Computed values: electron affinity, band gap and ionisation energy of films that contain selenium

Each row is one of 6 films that contain selenium. The electron affinity, band gap and ionisation energy come from calculations with PBE+D3. The program was CP2K 2026.2. Before these calculations, each crystal structure had been relaxed with PBE.

| crystal | crystal structure | film | electron affinity (eV) | band gap (eV) | ionisation energy (eV) |
|---|---|---|---|---|---|
| Cd3HgSe2S2(010) | Cm | 4.3 Å | 3.88 | 2.1 | 6.0 |
| BaSe(110) | rock salt | 14.1 Å | 2.21 | 1.7 | 3.9 |
| ZnIn2Se4(101) | I-42m | 10.5 Å | 4.75 | 1.0 | 5.7 |
| BaSeS(010) | Cc | 7.4 Å | 2.78 | 1.0 | 3.7 |
| InCuSe2(110) | I-42d | 6.2 Å | 4.28 | 0.9 | 5.1 |
| CuBiSeO(100) | P4/nmm | 7.9 Å | 3.86 | 0.5 | 4.3 |

Here ionisation energy and electron affinity mostly rise together. A higher ionisation energy usually comes with a larger electron affinity. Cd3HgSe2S2(010) is an exception. Its ionisation energy is higher than that of ZnIn2Se4(101) (6.0 eV against 5.7 eV). Yet its electron affinity is smaller: 3.88 eV against 4.75 eV. The ionisation energy ranges from 3.7 eV for BaSeS(010) to 6.0 eV for Cd3HgSe2S2(010).